## Results for crystals that contain germanium: net spin moments per atom

This entry records net spin moments per atom of 8 crystals that contain germanium. The values were calculated with AM05, using SIESTA. The structures used here came from an earlier relaxation with PBEsol. The mean atomic mass came from the formula, not from the calculations.

\begin{tabular}{lrrr}
\hline
crystal & structure & net moment per atom (μB) & mean atomic mass (u) \\
\hline
Mn3Ge & Cu3Au type & 1.242 & 59.36 \\
LaMn2Ge2 & I4/mmm & 0.755 & 78.81 \\
HfMn3Fe3SiGe5 & P2 & 0.721 & 69.39 \\
Fe2SiGe & P-6m2 & 0.556 & 53.10 \\
Mn2SiGe & P2\_1 & 0.482 & 52.65 \\
Co6Si5Ge & Pmm2 & 0.127 & 47.22 \\
Co3NiSi3Ge & Amm2 & 0.098 & 49.05 \\
MnGeO3 & R-3 & 0.000 & 35.11 \\
\hline
\end{tabular}

Of the crystals listed, Mn3Ge had the largest net spin moment per atom, 1.242 μB, and MnGeO3 the smallest net spin moment per atom, 0.000 μB. A tendency showed between mean atomic mass and net spin moment per atom: the two mostly rose together. The comparison of LaMn2Ge2 with Mn3Ge ran the other way. With 78.81 u against 59.36 u, LaMn2Ge2 had the higher mean atomic mass, yet its net spin moment per atom of 0.755 μB was smaller than the 1.242 μB of Mn3Ge.